Crystals with the Heusler structure that contain silver: Fermi velocity, density, lattice parameter a and density of states near the Fermi level

Here we collect the Fermi velocity, density, lattice parameter a and density of states near the Fermi level of 18 crystals with the Heusler structure that contain silver. Every value was calculated with LDA, using GPAW.

| crystal | mean Fermi velocity (×10⁵ m/s) | density (g/cm³) | a (Å) | DOS within 0.2 eV of the Fermi level (states/eV per atom) |
|---|---|---|---|---|
| MgInAg2 | 13.99 | 8.40 | 6.546 | 0.202 |
| CuAg2Sn | 12.03 | 10.10 | 6.396 | 0.211 |
| MgCdAg2 | 13.83 | 8.58 | 6.485 | 0.255 |
| Mg2AgAu | 12.92 | 8.77 | 6.445 | 0.260 |
| LiAlAg2 | 12.35 | 7.07 | 6.167 | 0.262 |
| Li2AgAu | 9.99 | 9.42 | 6.081 | 0.268 |
| Li2AgSn | 11.13 | 6.33 | 6.319 | 0.272 |
| Li2AlAg | 10.66 | 4.35 | 6.099 | 0.290 |
| YAg2Sn | 8.38 | 8.84 | 6.826 | 0.322 |
| HfInAg2 | 7.17 | 11.78 | 6.596 | 0.341 |
| Ag2PdSn | 9.50 | 10.92 | 6.449 | 0.342 |
| YAlAg2 | 6.72 | 7.44 | 6.665 | 0.360 |
| ScInAg2 | 6.31 | 8.71 | 6.592 | 0.375 |
| NbCo2Ag | 3.50 | 10.29 | 5.903 | 0.428 |
| Ni2AgSn | 6.71 | 10.49 | 6.016 | 0.513 |
| AlNi2Ag | 5.48 | 8.56 | 5.806 | 0.550 |
| YCdAg2 | 5.29 | 8.94 | 6.767 | 0.645 |
| Ca2AgAu | 6.62 | 7.18 | 7.090 | 0.653 |

Of all the crystals in the table, Ca2AgAu has the largest lattice parameter a at 7.090 Å, while AlNi2Ag has the smallest lattice parameter a at 5.806 Å. In this table, the density of states near the Fermi level and the lattice parameter a show no clear relation to each other. If we split the table, the 3 crystals that contain yttrium come to a mean lattice parameter a of 6.753 Å, against 6.333 Å for all others.

LDA usually gives volumes slightly smaller than measured, and so densities slightly too high.